## Computed formation energy, mean nearest-neighbour distance and density, crystals of space group Cm

Here we list 7 crystals of space group Cm together with their formation energy, mean nearest-neighbour distance and density. The values are results of PBEsol calculations that we run in GPAW. The mean atomic mass is not a calculated result. It follows from the formula.

```
crystal      formation energy (eV/atom)  mean nearest-neighbour distance (Å)  density (g/cm³)  mean atomic mass (u)
ZnCd2Sn3O6                        -1.27                                 2.11              5.9                    62
TaNb2Al7Cu2                       -0.23                                 2.65              6.2                    57
Cu4GeSnTe6                        -0.08                                 2.56              6.2                   101
Ge11Sn                             0.02                                 2.47              5.3                    76
Co2RhIr                            0.05                                 2.52             14.1                   103
Cu5Ag4Sn2Sb                        0.06                                 2.74              9.6                    92
SiGeSn                             0.07                                 2.47              4.8                    73
```

- In most cases, a larger mean nearest-neighbour distance goes together with a higher density.
- The tendency does not hold for TaNb2Al7Cu2 and Co2RhIr. With 2.65 Å against 2.52 Å, TaNb2Al7Cu2 has the larger mean nearest-neighbour distance, yet its density (6.2 g/cm³) is lower than that of Co2RhIr (14.1 g/cm³).
- For the 3 crystals that contain germanium, the mean density is 5.4 g/cm³. For all others it is 8.9 g/cm³.